## Formation energy and volume per atom in a set of crystals that contain potassium

Listed here are 15 crystals that contain potassium with their formation energy and volume per atom, calculated at the SevenNet-l3i5 level using SevenNet 0.13.0. I obtained the mean atomic mass from the formula, not from the calculations.

```
crystal                    formation energy (eV/atom)  volume per atom (Å³)  mean atomic mass (u)
KInBP2HO9 (P-1)                               -2.1171                  12.6                  24.8
K2TaNbO6 (Pmm2)                               -2.5554                  13.4                  44.8
KNaMgF4 (I4mm)                                -3.1172                  14.4                  23.2
RbKGeF6 (P3m1)                                -2.7975                  16.2                  34.6
CsKSiF6 (F-43m)                               -3.1808                  18.5                  34.9
KO (P-62m)                                    -1.0473                  18.9                  27.5
KAs4IO6 (P6/mmm)                              -1.3097                  20.0                  46.8
K3As5O9 (P31m)                                -1.4396                  20.9                  37.4
K3SO2 (P3)                                    -1.0544                  23.3                  30.2
K2ReCl6 (Fm-3m)                               -1.3247                  28.7                  53.0
K2NaCl3 (P-3m1)                               -1.9386                  29.1                  34.6
KCdCl3 (cubic perovskite)                     -1.4583                  29.1                  51.6
RbK2Ti3P3Br6 (P-62m)                          -1.1691                  29.8                  58.6
K2AgSbBr6 (Fm-3m)                             -1.0968                  35.6                  78.7
K5CuSe3 (P-62m)                               -0.9138                  35.6                  55.1
```

At -0.9138 eV/atom, the formation energy of K5CuSe3 is the highest in the set. The lowest formation energy belongs to CsKSiF6, with -3.1808 eV/atom. Crystals with a larger volume per atom mostly have a higher formation energy as well. Compared with KO, K2NaCl3 has a larger volume per atom, 29.1 Å³ against 18.9 Å³. Its formation energy, however, is lower: -1.9386 eV/atom for K2NaCl3 and -1.0473 eV/atom for KO. Another case I found runs against the trend as well. For CsKSiF6 the volume per atom is 18.5 Å³ and for KInBP2HO9 it is 12.6 Å³, so CsKSiF6 has the larger volume per atom. Even so, the formation energy of CsKSiF6, -3.1808 eV/atom, is lower than that of KInBP2HO9, -2.1171 eV/atom. Crystals that contain fluorine, of which there are 3, average -3.0318 eV/atom in formation energy, while the others average -1.4521 eV/atom.